# Table of density of states near the Fermi level, distance to the site's neighbours and change in volume per atom for point defects in crystals that contain niobium

The table lists the density of states near the Fermi level, distance to the site's neighbours and change in volume per atom of 10 point defects in crystals that contain niobium. All values were calculated with r2SCAN in the unnamed plane-wave code.

```
crystal    crystal structure                      defect  DOS within 0.4 eV of the Fermi level (states/eV per atom)  mean distance to neighbours (Å)  change in volume (%)
Ta3Nb2N5                Amm2                       20% S                                                        0.2                             2.50                   9.0
TaNb2WO8                Cmm2                      25% Sb                                                        0.3                             2.29                   3.3
Nb2CN                  P-6m2  Cl-doped, cell of 48 atoms                                                        0.4                             2.38                   1.5
NbAl3                 I4/mmm  Sn-doped, cell of 36 atoms                                                        0.2                             2.88                   1.3
NbAu2                 P6/mmm  Hf-doped, cell of 27 atoms                                                        0.3                             3.00                   0.6
NbW2Mo                  Pmmm                      25% Ta                                                        0.4                             2.77                   0.0
Ti3Nb2CN4                 Cm                    16.7% Ta                                                        0.4                             2.17                  -0.1
Hf5NbC6                P-3m1   W-doped, cell of 48 atoms                                                        0.2                             2.24                  -0.4
Ta3Nb2C5                R-3m  Al-doped, cell of 40 atoms                                                        0.3                             2.19                  -0.7
NbSi2                 P6_422                    16.7% Cr                                                        0.3                             2.64                  -3.0
```

The distance to the site's neighbours ranges from 2.17 Å for Ti3Nb2CN4 with 16.7% Ta to 3.00 Å for Hf-doped NbAu2. Sorting these crystals by change in volume per atom gives no clear pattern in the distance to the site's neighbours.